Electron affinity and band gap for films that contain carbon

Here is what I got for 11 films that contain carbon. The table lists their electron affinity and band gap, all calculated with PBEsol in VASP.

\begin{tabular}{lrrrr}
\hline
crystal & crystal structure & film & electron affinity (eV) & band gap (eV) \\
\hline
LaCO(010) & C2/m & 5.9 Å & 1.63 & 2.64 \\
Y2SeC(11-20) & R-3m & 3.7 Å & 2.25 & 1.14 \\
SiC(11-20) & wurtzite & 9.2 Å, H-capped & 2.40 & 2.68 \\
CaC2(010) & C2/c & 4.1 Å & 2.56 & 3.30 \\
CaCd2C3N6(010) & C2/m & 10.7 Å & 2.78 & 2.59 \\
Ca2Y2As2C(11-20) & P-6m2 & 4.2 Å & 2.82 & 0.16 \\
TiSiC2(11-20) & P6\_3mc & 6.4 Å & 3.66 & 0.83 \\
ZrSiC2(11-20) & P6\_3mc & 5.0 Å & 3.69 & 0.16 \\
VGaC2(11-20) & R3m & 9.9 Å & 3.95 & 0.57 \\
Ga2CS(11-20) & R3m & 10.5 Å & 4.12 & 0.96 \\
Si7C(11-20) & R3m & 3.7 Å & 4.52 & 0.66 \\
\hline
\end{tabular}

The electron affinity ranges from 1.63 eV for LaCO(010) up to 4.52 eV for Si7C(11-20). Crystals with a larger electron affinity mostly have a smaller band gap, though not in every case.

I'd point to Ga2CS(11-20) and Ca2Y2As2C(11-20) as one exception. The electron affinity is 4.12 eV for Ga2CS(11-20) and 2.82 eV for Ca2Y2As2C(11-20), while the band gap is 0.96 eV for Ga2CS(11-20) and 0.16 eV for Ca2Y2As2C(11-20), so the band gap of Ga2CS(11-20) is larger despite its larger electron affinity. CaCd2C3N6(010) and Ca2Y2As2C(11-20) are a good example that a similar electron affinity doesn't mean a similar band gap. The electron affinity values are 2.78 eV and 2.82 eV, the band gap values 2.59 eV and 0.16 eV.